The table lists maximum shift of a host atom, defect formation energy and maximum gap near the Fermi level for 8 phosphorus vacancies in crystals that contain phosphorus. All values were calculated with LDA in GPAW.

\begin{tabular}{lrrrrr}
\hline
crystal & crystal structure & defect & max. shift of a host atom (Å) & defect formation energy (eV) & max. gap near the Fermi level (eV) \\
\hline
Al3As2P & I-4m2 & P vacancy, cell of 29 atoms & 0.22 & 4.326 & 1.1 \\
Ba2PCl & R-3m & P vacancy, cell of 27 atoms & 0.06 & 2.823 & 0.8 \\
InP & zinc blende & P vacancy, cell of 31 atoms & 0.27 & 2.773 & 0.7 \\
In2AsP & P-4m2 & P vacancy, cell of 31 atoms & 0.31 & 2.644 & 0.4 \\
GaP & R-3m & P vacancy, cell of 27 atoms & 0.48 & 2.057 & 0.5 \\
GaBAsP & R3m & P vacancy, −1.2\% biaxial strain in the (0001) plane, cell of 27 atoms & 0.46 & 1.804 & 0.7 \\
K3P & P6\_3/mmc & P vacancy, cell of 23 atoms & 0.38 & 1.151 & 0.4 \\
Al2PN & R3m & P vacancy, cell of 27 atoms & 0.36 & 1.104 & 0.4 \\
\hline
\end{tabular}

The P vacancy in GaP has the largest maximum shift of a host atom in the table, at 0.48 Å. The P vacancy in Ba2PCl has the smallest maximum shift of a host atom, at 0.06 Å. As a rule, a larger maximum shift of a host atom goes with a lower defect formation energy. Some crystals may not follow it. The P vacancy in GaP goes against this. Its maximum shift of a host atom is larger than that of the P vacancy in Al2PN, 0.48 Å against 0.36 Å. Yet its defect formation energy is higher: 2.057 eV against 1.104 eV. Neutral defects are considered. Atoms are exchanged with the pure elements when the energies are computed.